# Table of lattice parameter c, density of states near the Fermi level and mean nearest-neighbour distance for crystals of the WC type

Calculations with TPSS, carried out in VASP 6.6.1, gave the lattice parameter c, density of states near the Fermi level and mean nearest-neighbour distance of 11 crystals of the WC type shown in the table.

| crystal | c (Å) | DOS within 0.2 eV of the Fermi level (states/eV per atom) | mean nearest-neighbour distance (Å) |
|---|---|---|---|
| PbBi | 5.9843 | 0.57 | 3.46 |
| InN | 2.9381 | 0.15 | 2.38 |
| PbSb | 5.8357 | 0.56 | 3.39 |
| AlAg | 4.4458 | 0.24 | 2.79 |
| MoN | 2.8654 | 0.56 | 2.19 |
| PbAs | 5.3184 | 0.60 | 3.28 |
| WN | 2.9265 | 0.52 | 2.21 |
| TaN | 2.9016 | 0.03 | 2.23 |
| CrN | 2.5971 | 0.71 | 2.02 |
| TiN | 2.7031 | 0.67 | 2.15 |
| NbN | 2.8855 | 0.10 | 2.23 |

In most cases, a larger mean nearest-neighbour distance was accompanied by a larger lattice parameter c. For NbN and WN, the relation was reversed: NbN had the larger mean nearest-neighbour distance (2.23 Å, compared with 2.21 Å), yet its lattice parameter c (2.8855 Å) was smaller than that of WN (2.9265 Å).